## Results for crystals that contain potassium: band gaps

For 6 crystals that contain potassium, the band gaps were calculated with PBEsol+D3(BJ), using PySCF 2.15.1, and are collected in the table below. The geometry of each crystal was taken from a previous relaxation with PBEsol. Unlike the other columns, the mean atomic mass comes from the formula alone and was not calculated.

```
crystal,structure,band gap (eV),mean atomic mass (u)
K2Se,antifluorite,2.203,52.4
KH,rock salt,3.110,20.1
CsKPb2Cl6,P4/mmm,1.698,79.9
CsKSn2Cl6,P4/mmm,0.518,62.2
CsKGe2Cl6,P4/mmm,0.496,53.0
KBaF3,cubic perovskite,4.387,46.7
```

Of the crystals in the table, KBaF3 has the largest band gap (4.387 eV) and CsKGe2Cl6 has the smallest band gap (0.496 eV). The band gap mostly runs against the mean atomic mass: crystals with a higher mean atomic mass generally show a smaller band gap. The trend does not hold for CsKPb2Cl6 and CsKGe2Cl6. Although CsKPb2Cl6 has the higher mean atomic mass, 79.9 u compared with 53.0 u, its band gap of 1.698 eV is larger than that of CsKGe2Cl6, 0.496 eV. Going down the group in the series CsKGe2Cl6 0.496 eV, CsKSn2Cl6 0.518 eV, CsKPb2Cl6 1.698 eV, the band gap rises without interruption. A mean band gap of 0.904 eV is found for the 3 crystals that contain chlorine, against 3.233 eV for the remaining ones.